For 11 crystals of space group P6_3mc, the table gives the minimum direct gaps. The calculations used PBE as implemented in FLEUR. All structures were first relaxed with PBE+D3(BJ). Unlike the other columns, the mean atomic mass comes from the formula, not from the calculations.

| crystal | mean atomic mass (u) | minimum direct gap (eV) |
|---|---|---|
| ZrS2 | 51.8 | 1.44 |
| MoSeS | 69.0 | 1.60 |
| PtO2 | 75.7 | 1.93 |
| SnSeS | 76.6 | 0.91 |
| MoTeS | 85.2 | 1.29 |
| GaInSe2 | 85.6 | 0.43 |
| PtS2 | 86.4 | 0.95 |
| HfSeS | 96.5 | 1.53 |
| WSeS | 98.3 | 1.73 |
| MoTeSe | 100.8 | 1.30 |
| WTeSe | 130.1 | 1.39 |

We find no clear link between the minimum direct gap and the mean atomic mass here. The minimum direct gap is largest for PtO2 and smallest for GaInSe2.